This table holds calculated surface energy and ionisation energy for 6 films that contain tellurium. The method is PBEsol+D3, and the program is SIESTA 5.4.2.

| crystal | crystal structure | film | surface energy (J/m²) | ionisation energy (eV) |
|---|---|---|---|---|
| Zn3Te2Se(11-20) | P3m1 | 4.3 Å | 0.459 | 5.5 |
| CdTe(110) | zinc blende | 18.4 Å | 0.421 | 5.3 |
| HgTe(10-10) | wurtzite | 8.0 Å | 0.346 | 5.0 |
| Hg5TeSe4(100) | I-4m2 | 8.8 Å | 0.358 | 5.3 |
| HgCdTe2(100) | Pmn2_1 | 9.2 Å | 0.361 | 5.2 |
| ZnHg2Te3(010) | Imm2 | 20.6 Å | 0.355 | 5.0 |

A higher surface energy tends to go with a higher ionisation energy. Against this tendency, the surface energy of HgCdTe2(100) exceeds that of Hg5TeSe4(100) (0.361 J/m² against 0.358 J/m²), while its ionisation energy is lower: 5.2 eV against 5.3 eV. Of all entries, Zn3Te2Se(11-20) has the highest surface energy (0.459 J/m²) and HgTe(10-10) the lowest (0.346 J/m²).